The density and volume per atom of 14 crystals that contain sulfur follow. They were calculated with VASP 6.6.1, using LDA. Mean atomic mass comes from the chemical formula alone, not from the calculations.

| crystal | density (g/cm³) | volume per atom (Å³) | mean atomic mass (u) |
|---|---|---|---|
| TiS3 (P2_1/m) | 3.47 | 17.2 | 36.0 |
| MgMn2S4 (spinel) | 3.75 | 16.6 | 37.5 |
| Co2CuS4 (spinel) | 5.18 | 14.2 | 44.2 |
| SiSeS (P2/m) | 4.02 | 19.2 | 46.4 |
| CuS (P6_3mc) | 4.84 | 16.4 | 47.8 |
| CuAsS (Pnma) | 5.12 | 18.4 | 56.8 |
| Cu2SnS3 (Cc) | 4.97 | 19.0 | 57.0 |
| NaErS2 (R-3m) | 5.08 | 20.8 | 63.6 |
| TiTeS (P6_3mc) | 5.25 | 21.9 | 69.2 |
| CdS (P6_3mc) | 4.98 | 24.1 | 72.2 |
| Ge2TeS (Pm) | 5.40 | 23.5 | 76.2 |
| TaS2 (CdI2 type) | 7.54 | 18.0 | 81.7 |
| Ga4In4Se7S (P3m1) | 5.46 | 25.2 | 82.7 |
| WTeS (P-6m2) | 9.31 | 20.4 | 114.5 |

In most cases a higher mean atomic mass goes with a larger volume per atom. This is a tendency, not a law. An exception: TaS2 has a higher mean atomic mass than NaErS2 (81.7 u against 63.6 u). Its volume per atom is smaller all the same (18.0 Å³ against 20.8 Å³). Of the crystals listed, 4 contain copper. Mean volume per atom: 17.0 Å³. Mean for the remainder: 20.7 Å³. The largest volume per atom belongs to Ga4In4Se7S, at 25.2 Å³. The smallest volume per atom belongs to Co2CuS4, at 14.2 Å³. The mean atomic mass is almost equal for TaS2 (81.7 u) and Ga4In4Se7S (82.7 u). The volume per atom is not: 18.0 Å³ against 25.2 Å³.